The table lists the density and band gap of 8 crystals that contain tellurium. All values come from calculations with PBE in the unnamed plane-wave code.

| crystal | structure | density (g/cm³) | band gap (eV) |
|---|---|---|---|
| RbNa3Te2 | P-3m1 | 3.30 | 1.69 |
| Na3SbTe3 | P2_13 | 4.20 | 1.51 |
| Pb4Te3Se | I4/mmm | 7.83 | 0.44 |
| GeSb4Te7 | P-3m1 | 6.08 | 0.37 |
| SnBi4Te | P4/nmm | 8.60 | 0.00 |
| RuTe3 | P4/mmm | 7.51 | 0.00 |
| Nb2Te | P4/mmm | 7.98 | 0.00 |
| ScInTeSe | P6mm | 5.14 | 0.00 |

The band gap and the density mostly run in opposite directions: a larger band gap usually comes with a lower density. One exception involves Pb4Te3Se and ScInTeSe. The band gap of Pb4Te3Se (0.44 eV) exceeds that of ScInTeSe (0.00 eV), while its density (7.83 g/cm³) is higher than that of ScInTeSe (5.14 g/cm³).